Calculations were carried out with the unnamed code at the PBE level for 14 oxygen vacancies. The maximum shift of a host atom, outward shift of the neighbours, maximum gap near the Fermi level and defect formation energy obtained are listed below.

| crystal | crystal structure | defect | max. shift of a host atom (Å) | mean outward shift of neighbours (Å) | max. gap near the Fermi level (eV) | defect formation energy (eV) |
|---|---|---|---|---|---|---|
| Na2CoSnO4 | C2/m | O vacancy (next to 2 Co, 3 Na and 1 Sn), cell of 31 atoms | 0.223 | 0.03 | 0.4 | 3.8 |
| ZnHgO2 | P3m1 | O vacancy (1-fold site), cell of 35 atoms | 0.445 | 0.35 | 0.5 | 0.2 |
| YTaO4 | P2/c | O vacancy (3-fold site), cell of 23 atoms | 0.210 | -0.14 | 2.7 | 6.5 |
| LaYAl2O6 | Imm2 | O vacancy (site 2 of 3), cell of 59 atoms | 0.042 | 0.01 | 2.5 | 6.2 |
| CsInWMoO8 | P3m1 | O vacancy (site 2 of 4), cell of 35 atoms | 0.264 | 0.26 | 2.9 | 4.6 |
| InCuO2 | R-3m | O vacancy, cell of 27 atoms | 0.400 | -0.40 | 1.1 | 3.6 |
| PbO | – | O vacancy, sheet, cell of 35 atoms | 0.108 | -0.10 | 1.3 | 3.5 |
| WMoO6 | P4mm | O vacancy (next to 1 Mo), cell of 31 atoms | 0.529 | 0.53 | 0.4 | 2.9 |
| ZnSiO3 | C2/m | O vacancy (2-fold site), cell of 29 atoms | 0.080 | -0.07 | 2.7 | 5.8 |
| Ba2TiSnO6 | Amm2 | O vacancy (next to 1 Sn and 1 Ti), cell of 29 atoms | 0.331 | -0.06 | 1.2 | 3.8 |
| ZnSb2O4 | P4_2/mbc | O vacancy (next to 2 Sb and 1 Zn), cell of 27 atoms | 0.213 | -0.07 | 1.1 | 3.3 |
| Si2GeO6 | C2 | O vacancy (site 3 of 3), cell of 53 atoms | 0.553 | -0.32 | 4.2 | 5.1 |
| Ba3Zr2O7 | I4/mmm | O vacancy (site 3 of 3), cell of 23 atoms | 0.107 | 0.11 | 2.5 | 6.0 |
| SiGeSn2O8 | Cmm2 | O vacancy (site 3 of 4), cell of 23 atoms | 0.313 | -0.04 | 1.3 | 3.4 |

A tendency is observed for the maximum gap near the Fermi level to be larger where the defect formation energy is higher. A departure from this tendency is seen for the O vacancy in Na2CoSnO4 and the O vacancy in SiGeSn2O8. Although the defect formation energy of the O vacancy in Na2CoSnO4 (3.8 eV) is higher than that of the O vacancy in SiGeSn2O8 (3.4 eV), its maximum gap near the Fermi level is smaller, at 0.4 eV against 1.3 eV. A further exception is observed for the O vacancy in LaYAl2O6 and the O vacancy in CsInWMoO8: the defect formation energy of the O vacancy in LaYAl2O6 is higher (6.2 eV against 4.6 eV), but its maximum gap near the Fermi level is smaller than that of the O vacancy in CsInWMoO8 (2.5 eV against 2.9 eV). The mean maximum gap near the Fermi level is 2.7 eV for the 3 crystals that contain silicon and 1.5 eV for those that do not. The defects are treated as neutral, and their energies refer to atoms exchanged with the pure elements.